The width of the top valence band, volume per atom and density of 6 crystals that contain rubidium were determined by PBEsol calculations in the unnamed plane-wave code and are presented below.

| crystal | top valence band width (eV) | volume per atom (Å³) | density (g/cm³) |
|---|---|---|---|
| Rb2LiTlF6 (Fm-3m) | 0.1 | 15.4 | 5.4 |
| Rb2LiTlBr6 (Fm-3m) | 0.3 | 31.6 | 4.5 |
| Rb2NaScI6 (Fm-3m) | 0.4 | 41.0 | 4.0 |
| Rb2InAgCl6 (Fm-3m) | 0.6 | 27.4 | 3.7 |
| RbOH (P2_1/m) | 0.6 | 16.4 | 3.5 |
| Rb3P (Fm-3m) | 0.4 | 34.6 | 3.4 |

With some exceptions, the crystals with a higher density show a smaller width of the top valence band. This tendency is not without exceptions. Although Rb2InAgCl6 has the higher density (3.7 g/cm³ against 3.4 g/cm³ for Rb3P), its width of the top valence band of 0.6 eV is larger than that of Rb3P, 0.4 eV.